Here are substitution energy, change in volume per atom, density of states near the Fermi level and distance to the site's neighbours for 12 cobalt-doped crystals. None of these are measured. They were calculated with PBEsol in the unnamed code.

| crystal | crystal structure | defect | substitution energy (eV) | change in volume (%) | DOS within 0.4 eV of the Fermi level (states/eV per atom) | mean distance to neighbours (Å) |
|---|---|---|---|---|---|---|
| Ni2Ge | P6_3/mmc | Co-doped, cell of 36 atoms | 0.247 | -0.13 | 0.59 | 2.594 |
| BaFeO3 | P6_3/mmc | Co-doped, cell of 30 atoms | 1.213 | -0.16 | 0.30 | 1.894 |
| Ni8Si3Ge | Pm | Co-doped, cell of 24 atoms | 0.051 | -0.20 | 0.43 | 2.532 |
| Ni2Si3 | P6_3/mmc | Co-doped, cell of 30 atoms | -0.097 | -0.21 | 0.29 | 2.318 |
| MnFe2NiB2 | Fmm2 | Co-doped, cell of 36 atoms | 0.296 | -0.21 | 0.78 | 2.453 |
| MnPt8 | I4/mmm | Co-doped, cell of 27 atoms | 0.176 | -0.90 | 1.16 | 2.724 |
| ThOs2Si2 | I4/mmm | Co-doped, cell of 25 atoms | -0.165 | -0.97 | 0.49 | 2.341 |
| TiPt3 | Cu3Au type | Co-doped, cell of 32 atoms | 0.450 | -1.00 | 0.63 | 2.699 |
| Ir3W | P6_3/mmc | Co-doped, cell of 24 atoms | 0.380 | -1.00 | 0.58 | 2.691 |
| Ti2MnFeO6 | R3 | Co-doped, cell of 40 atoms | 1.031 | -1.05 | 0.37 | 2.048 |
| Cr2CuS4 | spinel | Co-doped, cell of 28 atoms | 0.720 | -1.50 | 0.41 | 2.263 |
| MnNi9Pt2 | Cmmm | Co-doped, cell of 24 atoms | 0.344 | -1.68 | 1.35 | 2.477 |

- As a rule, a higher density of states near the Fermi level comes with a larger distance to the site's neighbours. The rule is not strict.
- Co-doped MnFe2NiB2 and Co-doped Ir3W are one exception. The density of states near the Fermi level of Co-doped MnFe2NiB2 is higher (0.78 states/eV per atom against 0.58 states/eV per atom). But its distance to the site's neighbours is smaller (2.453 Å against 2.691 Å).
- Consider the 3 crystals that contain platinum. On average their density of states near the Fermi level is 1.05 states/eV per atom. The remaining crystals average 0.47 states/eV per atom.

All defects here are neutral. The energies refer to exchanging atoms with the pure elements.